Calculated volume per atom, effective hole mass and band gap of crystals of space group C2

Calculations with GFN1-xTB in tblite were made for 8 crystals of space group C2, and the volume per atom, effective hole mass and band gap obtained from them are listed below.

```
crystal      volume per atom (Å³)  hole mass (mₑ)  band gap (eV)
Si5Ge6Sn                     23.7             0.2          0.373
Si9Ge5                       22.8             0.2          0.337
Zr3HfSe2S6                   24.5             0.5          0.738
Zr3HfSe7S                    25.9             0.5          0.541
SiGe7Sn2C10                  12.4             0.6          2.381
Si5SnC6                      11.5             0.8          1.966
Cd2Cu3AgI8                   34.3             0.9          2.576
Cd2CuAg3I8                   36.6             0.9          2.674
```

The 3 crystals that contain germanium had a mean effective hole mass of 0.3 mₑ, the others one of 0.7 mₑ. Where the effective hole mass was larger, the band gap was mostly larger too. This did not hold for Si5SnC6 and SiGe7Sn2C10. The effective hole mass of Si5SnC6 was larger (0.8 mₑ against 0.6 mₑ), while its band gap was smaller (1.966 eV against 2.381 eV).